**Crystals that contain bismuth compared by mean nearest-neighbour distance and minimum direct gap**

The table covers 11 crystals that contain bismuth. For each one it lists the mean nearest-neighbour distance and minimum direct gap, as calculated in the unnamed plane-wave code with r2SCAN.

```
crystal,mean nearest-neighbour distance (Å),minimum direct gap (eV)
K4ZnBiAs (R3m),3.0192,0.92
KBiS2 (R-3m),2.9393,2.10
Li3Bi (Fm-3m),2.9018,1.56
LaBiTe2O (P4/nmm),2.7384,0.91
KHf2BiO6 (Fm-3m),2.2232,1.37
KTaBi2O6 (P4mm),2.1617,2.25
Ba2TaBiO6 (Amm2),2.1406,1.22
LaSc2BiO6 (R32),2.1382,2.25
AlBiO3 (R-3c),2.0042,3.14
AlBiO3 (R3c),1.9554,3.53
BiPO4 (I4_1/amd),1.6915,5.22
```

As a rule, the crystals with a larger minimum direct gap have a smaller mean nearest-neighbour distance, though the rule is not strict. A counterexample is KBiS2, which has a larger minimum direct gap than Ba2TaBiO6 (2.10 eV against 1.22 eV) and still a mean nearest-neighbour distance that is larger (2.9393 Å against 2.1406 Å). The largest minimum direct gap in the table belongs to BiPO4, at 5.22 eV, and the smallest to LaBiTe2O, at 0.91 eV.